# Computed band gap and mean nearest-neighbour distance, crystals of space group Pmc2_1

This table holds band gap and mean nearest-neighbour distance of 7 crystals of space group Pmc2_1, each computed with PBE+D3(BJ) using VASP 6.6.1.

| crystal | band gap (eV) | mean nearest-neighbour distance (Å) |
|---|---|---|
| BiSbSe2I2 | 1.38 | 2.8686 |
| BiAsS2I2 | 1.41 | 2.6569 |
| Sn2TeS3 | 0.00 | 2.6455 |
| Sn2SeS3 | 0.72 | 2.6057 |
| WMoTeSe3 | 0.74 | 2.5608 |
| W2Se3S | 0.84 | 2.4708 |
| SO2 | 4.11 | 1.5292 |

The band gap ranges from 0.00 eV for Sn2TeS3 to 4.11 eV for SO2. The band gap and the mean nearest-neighbour distance show no clear relation in this table.